Calculated Young's modulus, maximum zone-centre phonon frequency without LO shift, bulk modulus and mean nearest-neighbour distance for crystals of space group Pmm2

Each row is one of 11 crystals of space group Pmm2, and the columns give the Young's modulus, maximum zone-centre phonon frequency without LO shift, bulk modulus and mean nearest-neighbour distance. The numbers are calculated, using PET-OMat-S as implemented in UPET.

| crystal | Young's modulus (GPa) | max. phonon at Γ, no LO shift (cm⁻¹) | bulk modulus (GPa) | mean nearest-neighbour distance (Å) |
|---|---|---|---|---|
| Al5NiRh2 | 157.26 | 405.78 | 132.0 | 2.52 |
| NiCu4Ag3 | 86.76 | 215.51 | 122.2 | 2.63 |
| ZrHf2MoO8 | 227.53 | 652.95 | 174.6 | 2.09 |
| InTlAsP | 61.45 | 273.87 | 46.1 | 2.64 |
| Na4Fe4As3P | 69.17 | 366.81 | 41.7 | 2.52 |
| TaVMo2P4 | 304.41 | 413.20 | 190.5 | 2.45 |
| Ta3NbSi4 | 148.95 | 392.00 | 172.7 | 2.67 |
| V3Al2Mo3 | 171.71 | 355.83 | 180.2 | 2.61 |
| ZnSiSbP | 80.87 | 389.47 | 61.9 | 2.42 |
| Ta2NbVN4 | 538.82 | 670.00 | 329.1 | 2.19 |
| Hf3W5N8 | 437.74 | 642.85 | 335.3 | 2.18 |

Of all the crystals here, Ta3NbSi4 has the largest mean nearest-neighbour distance, at 2.67 Å, and ZrHf2MoO8 has the smallest, at 2.09 Å. Roughly speaking, the crystals with the larger mean nearest-neighbour distance are the ones with the lower maximum zone-centre phonon frequency without LO shift, though there are exceptions. Not every pair fits. For Ta3NbSi4 the mean nearest-neighbour distance is 2.67 Å and for V3Al2Mo3 it is 2.61 Å, so Ta3NbSi4 is ahead there. Its maximum zone-centre phonon frequency without LO shift, however, is higher: 392.00 cm⁻¹ for Ta3NbSi4, 355.83 cm⁻¹ for V3Al2Mo3.